Using GPAW at the PBE0@PBE level, we calculated the band gaps of 13 crystals that contain phosphorus. The values are listed below. The crystal structures had been relaxed with PBE before these calculations were carried out. Note the mean atomic mass column: it comes straight from the formula rather than from the calculations.

```
crystal       structure  band gap (eV)  mean atomic mass (u)
Al2SbP            P-4m2            1.8                 51.67
AlP                R-3m            1.9                 28.98
Ga5SbP4            Imm2            1.9                 59.43
AlBP2                Pm            2.0                 24.93
Ga3InP4            P3m1            2.1                 55.99
AlGa4InP6          P3m1            2.4                 50.54
NaSrP             P-62m            2.6                 47.19
Al2GaInP4            Pm            2.7                 45.30
Al2Ga3InP6           Cm            2.7                 46.98
GePN3              Amm2            2.7                 29.12
GaP         zinc blende            3.0                 50.35
Bi2AsPO8             C2            5.5                 54.32
Ba3GaPO7         P6_3mc            5.7                 52.06
```

No clear trend links the band gap to the mean atomic mass in these results. At the top of the range for band gap is Ba3GaPO7, with 5.7 eV. At the bottom is Al2SbP, with 1.8 eV.